Computed band gap and mean nearest-neighbour distance for crystals that contain oxygen

We calculate band gap and mean nearest-neighbour distance for 18 crystals that contain oxygen with PBEsol, running VASP, and list the results below. Mean atomic mass needs no calculation. The formula fixes it.

```
crystal     structure  mean atomic mass (u)  band gap (eV)  mean nearest-neighbour distance (Å)
Ca2HfSnO6        I4/m                  47.3           4.11                                2.126
Ga3AsP2O12         C2                  29.9           3.72                                1.634
Si3SnO8            C2                  27.6           3.52                                1.651
LiNbO3         P2_1/c                  29.6           3.38                                1.903
Li7AgO4            Cm                  18.4           2.09                                1.957
Hf2Pb3O7       I4/mmm                  90.9           2.03                                2.176
CsLaSn2O6      P4/mmm                  60.5           1.04                                2.212
KNa5Au2O2      I4/mmm                  58.0           0.89                                2.503
ZnCd3O4          Cmmm                  58.3           0.00                                2.216
Hf4Al2CO        P-3m1                  99.5           0.00                                2.406
CuSO4            Pnma                  26.6           0.00                                1.556
BaSrMn2O5        Pmmm                  46.1           0.00                                2.085
IrWO4          P2_1/c                  73.3           0.00                                1.964
LiVO2          P4/mmm                  22.5           0.00                                1.928
Cu2SO          P2_1/m                  43.8           0.00                                2.186
WSiO4            Pmm2                  46.0           0.00                                1.833
ZrNbSnPbO6       Imm2                  60.6           0.00                                2.076
ZnCd3O4          Pmm2                  58.3           0.00                                2.126
```

KNa5Au2O2 has the largest mean nearest-neighbour distance in the table, at 2.503 Å, and CuSO4 the smallest, at 1.556 Å. The mean nearest-neighbour distance and the mean atomic mass tend to rise together here: a larger mean nearest-neighbour distance usually comes with a higher mean atomic mass.

Cu2SO and IrWO4 do not fit the tendency. With the larger mean nearest-neighbour distance (2.186 Å against 1.964 Å), Cu2SO still has the lower mean atomic mass (43.8 u against 73.3 u). Hf2Pb3O7 and Cu2SO have nearly the same mean nearest-neighbour distance (2.176 Å and 2.186 Å), but their mean atomic mass differs clearly: 90.9 u against 43.8 u. These results do not settle whether all the crystals can be made. A few of them exist only on paper.